# Results for point defects in crystals that contain hafnium: maximum shift of a host atom, defect formation energy and outward shift of the neighbours

Each of the 18 point defects in crystals that contain hafnium in the table has its maximum shift of a host atom, defect formation energy and outward shift of the neighbours listed, as calculated with SevenNet-0 in SevenNet 0.13.0.

```
crystal      crystal structure                                                                          defect  max. shift of a host atom (Å)  defect formation energy (eV)  mean outward shift of neighbours (Å)
Zr3HfTi2N6               P-3m1                                                    Ti vacancy, cell of 47 atoms                          0.123                          3.57                                 0.118
ZrHfTiN3                  Imm2                                       N vacancy (site 1 of 3), cell of 29 atoms                          0.063                          2.94                                 0.004
Hf4Ni4Si3Pb              P-43m                                      Hf vacancy (site 1 of 2), cell of 23 atoms                          0.136                          3.24                                -0.136
ZrHf3N4                   Cmmm   Hf-on-Zr antisite, +0.75% biaxial strain in the (001) plane, cell of 32 atoms                          0.048                         -0.14                                -0.045
HfTiN2                    Cmmm                                      Ti vacancy (site 2 of 2), cell of 23 atoms                          0.109                          2.97                                 0.089
Hf2CO                     R-3m                                                    Hf vacancy, cell of 27 atoms                          0.220                          1.73                                 0.151
HfTiPb2O6                 Pmm2                                             Hf-on-Ti antisite, cell of 40 atoms                          0.123                         -1.19                                 0.084
ZrHfH4                    Imma                        H vacancy (next to 6 H, 3 Hf and 1 Zr), cell of 23 atoms                          0.033                          0.76                                 0.011
Hf2AlW2C3                P-3m1                                W-on-Hf antisite (3-fold site), cell of 48 atoms                          0.261                          1.03                                -0.035
Hf2TiSi6                  C222                                                    Hf vacancy, cell of 35 atoms                          0.216                          3.04                                -0.109
ZrHf2TiO8                I-42m                                             Zr-on-Hf antisite, cell of 24 atoms                          0.034                          0.61                                 0.033
ZrHf2TiN4                 P2/m                                      Hf vacancy (site 2 of 2), cell of 31 atoms                          0.118                          2.70                                 0.102
ZrHf2CN2                 P-3m1                                             Zr-on-Hf antisite, cell of 24 atoms                          0.033                          0.19                                 0.023
CaHfO2F2                   R3m                                       F vacancy (7-fold site), cell of 23 atoms                          0.653                          5.98                                -0.243
ZrHfTi2W8                 P3m1                      Ti vacancy (next to 3 Ti, 12 W and 1 Zr), cell of 35 atoms                          0.042                          4.53                                 0.023
HfCo2Si2                I4/mmm           Hf vacancy, −1.5% biaxial strain in the (001) plane, cell of 24 atoms                          0.114                          3.53                                 0.006
ZrHfN2                      Pm                                       N vacancy (site 1 of 6), cell of 23 atoms                          0.101                          3.17                                -0.012
HfSiC2                     R3m  Hf-on-Si antisite, +2.25% biaxial strain in the (0001) plane, cell of 28 atoms                          0.210                         -0.63                                 0.203
```

A mean maximum shift of a host atom of 0.066 Å holds for the 9 crystals that contain zirconium, compared with 0.227 Å for the others. For these crystals, the maximum shift of a host atom and the defect formation energy show no evident connection. Here the defects carry no charge, and their energies refer to exchange of atoms with the pure elements.